# Minimum direct gaps calculated for crystals that contain silicon

The minimum direct gaps shown here were obtained from GLLB-SC calculations in GPAW for 20 crystals that contain silicon. For the geometry, structures that had previously been relaxed with r2SCAN were used. No calculation was needed for the mean atomic mass, as it was obtained from the formula of each crystal.

| crystal | mean atomic mass (u) | minimum direct gap (eV) |
|---|---|---|
| SiO2 (P6_3/mmc) | 20.03 | 10.16 |
| Si5Sn (P3m1) | 43.19 | 0.82 |
| Si3Ge3N8 (P-6) | 29.59 | 5.18 |
| Si5Ge (Pmma) | 35.51 | 1.11 |
| SiGe2 (I4_1/amd) | 57.78 | 0.88 |
| Si7Sn (Cm) | 39.41 | 0.70 |
| TiSiGeO6 (P2) | 27.18 | 6.90 |
| Si11Ge (Cm) | 31.80 | 1.05 |
| Si2GeSnO8 (Pm) | 31.29 | 4.62 |
| HfSi2N4 (P2_1/m) | 41.53 | 4.25 |
| SiGeSnO6 (P1) | 35.05 | 6.07 |
| SiSnSe4 (I-4) | 77.11 | 2.96 |
| SiGe2 (C2/m) | 57.78 | 1.43 |
| Si4GePbN8 (Pm) | 36.02 | 3.11 |
| OsSi (P2_13) | 109.16 | 0.75 |
| MgSiO3 (R-3) | 20.08 | 10.04 |
| Ge2SiN4 (P2_1/m) | 32.77 | 4.75 |
| Si3Ge (P-4m2) | 39.22 | 0.95 |
| HfWSi2O8 (Imm2) | 45.54 | 1.41 |
| SiGe2 (I-4m2) | 57.78 | 0.86 |

- When the crystals were compared, those with a higher mean atomic mass mostly had a smaller minimum direct gap.
- An exception to this was SiSnSe4: its mean atomic mass (77.11 u) was higher than that of Si7Sn (39.41 u), but its minimum direct gap (2.96 eV) was larger than that of Si7Sn (0.70 eV).
- Another exception was HfSi2N4 compared with Si11Ge. With 41.53 u, HfSi2N4 had the higher mean atomic mass (against 31.80 u for Si11Ge), yet we obtained a larger minimum direct gap for HfSi2N4, 4.25 eV against 1.05 eV.
- Averaged over the 6 crystals that contain oxygen, the minimum direct gap was 6.53 eV. For the other crystals it was 2.06 eV.